Calculated elastic constant C33 and formation energy for crystals of space group I422

The following data cover 10 crystals of space group I422. For each, the table gives the elastic constant C33 and formation energy, calculated with MACE-MPA-0 in MACE.

| crystal | C33 (GPa) | formation energy (eV/atom) |
|---|---|---|
| Co10B4TeC | 370.3 | −0.070 |
| Al4CoPt | 227.3 | −0.573 |
| Al4CuRu | 191.9 | −0.390 |
| Zr4CoAu | 189.6 | −0.284 |
| Zr4CoAg | 164.4 | −0.059 |
| In4NiCu | 89.3 | −0.064 |
| CoAuPb4 | 87.5 | 0.150 |
| ScNbSn4 | 82.4 | −0.201 |
| In4NiAg | 81.4 | −0.036 |
| NiAuPb4 | 79.2 | 0.044 |

The formation energy ranges from −0.573 eV/atom for Al4CoPt to 0.150 eV/atom for CoAuPb4. The formation energy and the elastic constant C33 tend to run in opposite directions here. Where the formation energy is higher, the elastic constant C33 is mostly lower. One exception is Zr4CoAg. Its formation energy is higher than that of ScNbSn4 (−0.059 eV/atom against −0.201 eV/atom), yet its elastic constant C33 is higher (164.4 GPa against 82.4 GPa).